The table lists formation energy, longitudinal speed of sound and Debye temperature for 9 crystals of 5 elements. We compute all values with SevenNet-0 in SevenNet.

| crystal | structure | formation energy (eV/atom) | longitudinal speed of sound (km/s) | elastic Debye temperature (K) |
|---|---|---|---|---|
| KNaTaNbO6 | Pmmm | -2.57 | 7.54 | 600.41 |
| HfTiSiGeO8 | I-4m2 | -2.68 | 7.37 | 553.61 |
| Ba4ZrTi2SnO12 | Pmm2 | -2.96 | 5.97 | 468.18 |
| HfTiTaRuO8 | P-1 | -2.62 | 6.37 | 456.28 |
| LuScTaNbO8 | P2 | -3.19 | 5.70 | 409.10 |
| ZrHfTiNbSi4 | Pm | -0.81 | 5.92 | 395.77 |
| MgZnGaAgS4 | I-4 | -0.80 | 4.78 | 279.04 |
| NaLi2Lu3Rh3Sb3 | Imm2 | -0.67 | 3.68 | 178.72 |
| Sc2GaSbTe5Se | Pm | -0.78 | 1.84 | 113.47 |

The table shows the formation energy mostly running against the Debye temperature: higher Debye temperature, lower formation energy. Compare KNaTaNbO6 with LuScTaNbO8: the Debye temperature of KNaTaNbO6 is higher (600.41 K against 409.10 K), and still its formation energy is higher, at -2.57 eV/atom against -3.19 eV/atom. The formation energy is highest for NaLi2Lu3Rh3Sb3 (-0.67 eV/atom) and lowest for LuScTaNbO8 (-3.19 eV/atom).